Table of outward shift of the neighbours, defect formation energy and maximum shift of a host atom, titanium vacancies in crystals that contain silicon

This table holds calculated outward shift of the neighbours, defect formation energy and maximum shift of a host atom for 18 titanium vacancies in crystals that contain silicon. The calculations used PET-OMAD-S as implemented in UPET.

| crystal | crystal structure | defect | mean outward shift of neighbours (Å) | defect formation energy (eV) | max. shift of a host atom (Å) |
|---|---|---|---|---|---|
| Ti4NiPt3Si8 | Pm | Ti vacancy (next to 2 Pt and 6 Si), cell of 31 atoms | -0.187 | 2.07 | 0.6 |
| Ti2SiC | Pmm2 | Ti vacancy (12-fold site), +0.8% biaxial strain in the (001) plane, cell of 31 atoms | 0.324 | 2.27 | 0.4 |
| TiPdSi2 | Pmn2_1 | Ti vacancy, cell of 31 atoms | -0.096 | 1.92 | 0.4 |
| Ti3IrSi4 | Pm | Ti vacancy (site 1 of 3), cell of 31 atoms | -0.150 | 2.24 | 0.3 |
| Zr2TiPtSi4 | Pm | Ti vacancy, cell of 31 atoms | -0.037 | 2.16 | 0.2 |
| Ti5V3Si8 | Cmmm | Ti vacancy (site 1 of 3), cell of 31 atoms | -0.049 | 1.36 | 0.2 |
| Ti4Si3Ge | Cmmm | Ti vacancy (site 2 of 5), cell of 31 atoms | -0.057 | 1.37 | 0.2 |
| TiSi | Cmmm | Ti vacancy, cell of 31 atoms | -0.073 | 1.20 | 0.2 |
| Ti3NbSi4 | Pmmm | Ti vacancy (site 3 of 3), cell of 31 atoms | -0.060 | 1.79 | 0.2 |
| Ti2SiGe | C2/m | Ti vacancy, cell of 31 atoms | -0.058 | 1.71 | 0.2 |
| HfTiSi4 | Amm2 | Ti vacancy, cell of 29 atoms | -0.083 | 2.96 | 0.1 |
| ZrTiSi4 | Amm2 | Ti vacancy, cell of 29 atoms | -0.081 | 3.07 | 0.1 |
| Ti2Si3Ge | C2 | Ti vacancy (next to 3 Ge and 7 Si), cell of 35 atoms | -0.040 | 3.77 | 0.1 |
| HfTiSi2 | Pmn2_1 | Ti vacancy, cell of 31 atoms | -0.082 | 3.10 | 0.1 |
| HfTi3Si8 | C222 | Ti vacancy (site 2 of 2), cell of 35 atoms | -0.043 | 4.03 | 0.1 |
| ZrTiSi2 | Pmn2_1 | Ti vacancy, cell of 31 atoms | -0.072 | 3.18 | 0.1 |
| HfTi3Si4 | Pm | Ti vacancy (site 3 of 3), cell of 31 atoms | -0.082 | 3.21 | 0.1 |
| TiMo2Si6 | C222 | Ti vacancy, cell of 35 atoms | -0.059 | 3.27 | 0.1 |

Where the maximum shift of a host atom is larger, the defect formation energy is usually lower. The Ti vacancy in Ti4NiPt3Si8 has a larger maximum shift of a host atom than the Ti vacancy in TiSi (0.6 Å against 0.2 Å). Its defect formation energy is nevertheless higher: 2.07 eV against 1.20 eV. The Ti vacancy in TiSi sits at the bottom in defect formation energy with 1.20 eV. The Ti vacancy in HfTi3Si8 sits at the top with 4.03 eV. Averaged over the 4 crystals that contain hafnium, the defect formation energy is 3.33 eV. Averaged over the others, it is 2.24 eV. Neutral defects only. The reference for exchanged atoms is the pure elements.